## Results for copper-doped crystals: density of states near the Fermi level and substitution energy

Calculated density of states near the Fermi level and substitution energy are given for 7 copper-doped crystals. The calculations used PBE and were run in CP2K 2026.2.

| crystal | crystal structure | defect | DOS within 0.4 eV of the Fermi level (states/eV per atom) | substitution energy (eV) |
|---|---|---|---|---|
| AgInTe2 | R3m | Cu-doped, cell of 28 atoms | 0.2 | 0.0 |
| Ni2B | I4/mcm | Cu-doped, cell of 24 atoms | 0.6 | 0.6 |
| TiCoNiSi6 | P3m1 | Cu-doped, cell of 36 atoms | 0.3 | 0.8 |
| LiZnFe2As2 | P4mm | Cu-doped, cell of 24 atoms | 0.6 | 1.1 |
| NbAl3Pt2 | Pmc2_1 | Cu-doped, cell of 24 atoms | 0.5 | 1.3 |
| CoSi2 | fluorite | Cu-doped, cell of 24 atoms | 0.3 | 1.3 |
| CoNi2RuSi8 | Cmmm | Cu-doped, cell of 24 atoms | 0.2 | 1.4 |

In these data the substitution energy is not a useful indicator of the density of states near the Fermi level.